Computed density of states near the Fermi level and work function for films with (001) faces

The table below lists the density of states near the Fermi level and work function of 13 films with (001) faces, which I calculated with LDA in VASP 6.6.1. Prior to these calculations, the crystal structures were relaxed with PBEsol.

```
crystal         crystal structure                     film  DOS within 0.2 eV of the Fermi level (states/eV per atom)  work function (eV)
Al2Cu(001)                   P2/m                   13.1 Å                                                      0.373                 4.4
Sn4S5(001)                   I4/m                    5.5 Å                                                      0.410                 4.8
LuS(001)                        –  11 Å, Lu at the surface                                                      0.497                 2.8
TaW2(001)                    Fmmm                   20.2 Å                                                      0.546                 5.0
PdW2Si2Ge(001)                  –  12 Å, Pd at the surface                                                      0.693                 5.1
TiSi2(001)                   Cmcm                    3.6 Å                                                      0.696                 4.5
LaMg2Ni(001)                 Cmcm                    4.1 Å                                                      0.947                 3.4
Ta2Mo5(001)                     –  11 Å, Ta at the surface                                                      0.979                 4.3
ZrTiZn(001)                     –  11 Å, Zr at the surface                                                      0.982                 4.4
TiW2(001)                    Fmmm                   13.3 Å                                                      1.018                 5.3
AlCo(001)                   P2_13                    9.1 Å                                                      1.037                 4.7
Fe(001)                       fcc                    3.4 Å                                                      1.058                 5.1
Ti2N(001)                  rutile                    4.5 Å                                                      1.090                 3.7
```

Ti2N(001) has the highest density of states near the Fermi level in the table, at 1.090 states/eV per atom, while the lowest density of states near the Fermi level, 0.373 states/eV per atom, belongs to Al2Cu(001). The work function and the density of states near the Fermi level do not appear to be related in any clear way here. TaW2(001) and Fe(001) have nearly the same work function (5.0 eV and 5.1 eV), but clearly different densities of states near the Fermi level (0.546 states/eV per atom and 1.058 states/eV per atom).